Calculation results for crystals that contain bromine, band gaps

VASP 6.6.1 was used with SCAN to calculate the band gaps of 10 crystals that contain bromine. The table gives the results. The crystal structures were relaxed beforehand with r2SCAN+D3(BJ). The mean atomic mass comes from the formula alone. No calculation is needed for it.

<table>
<tr><th>crystal</th><th>structure</th><th>mean atomic mass (u)</th><th>band gap (eV)</th></tr>
<tr><td>HgBr2</td><td>R-3m</td><td>120</td><td>1.9</td></tr>
<tr><td>HfBr4</td><td>P2/c</td><td>100</td><td>3.5</td></tr>
<tr><td>ZrHfBr8</td><td>P2</td><td>91</td><td>3.2</td></tr>
<tr><td>CdBr2</td><td>R-3m</td><td>91</td><td>3.3</td></tr>
<tr><td>ZrBr4</td><td>P2/c</td><td>82</td><td>3.1</td></tr>
<tr><td>ZnBr2</td><td>R-3m</td><td>75</td><td>3.6</td></tr>
<tr><td>ZrHf2TiBr4N4</td><td>Fmm2</td><td>73</td><td>1.7</td></tr>
<tr><td>ZnCdBr2Cl2</td><td>Cm</td><td>68</td><td>3.7</td></tr>
<tr><td>NbBrN</td><td>Pmn2_1</td><td>62</td><td>0.0</td></tr>
<tr><td>H6C6Br3N</td><td>P2_1/m</td><td>21</td><td>3.7</td></tr>
</table>

One element moves down a group in the series ZnBr2 3.6 eV, CdBr2 3.3 eV, HgBr2 1.9 eV. The band gap goes down every time. The table shows no clear relation between the band gap and the mean atomic mass. Split the table in two. The 3 crystals that contain nitrogen average 1.8 eV in band gap. The others average 3.2 eV.